Electronic permittivity and Young's modulus for crystals of three elements

The data cover 6 crystals of three elements. Their electronic permittivity and Young's modulus were computed in Quantum ESPRESSO at the PBEsol level.

\begin{tabular}{lrrr}
\hline
crystal & structure & electronic relative permittivity & Young's modulus (GPa) \\
\hline
HgAl2Se4 & I-4 & 7.5 & 51.2 \\
Ba4Se3S & Pm-3m & 5.4 & 59.5 \\
Ba3PbTe4 & Pm-3m & 9.2 & 44.9 \\
Be2TeSe & P-4m2 & 7.0 & 113.9 \\
HfSiO4 & I4\_1/amd & 3.9 & 282.9 \\
Cs3NaI4 & Pm-3m & 3.0 & 12.5 \\
\hline
\end{tabular}

The electronic permittivity ranges from 3.0 for Cs3NaI4 to 9.2 for Ba3PbTe4. These data show no clear dependence of the Young's modulus on the electronic permittivity.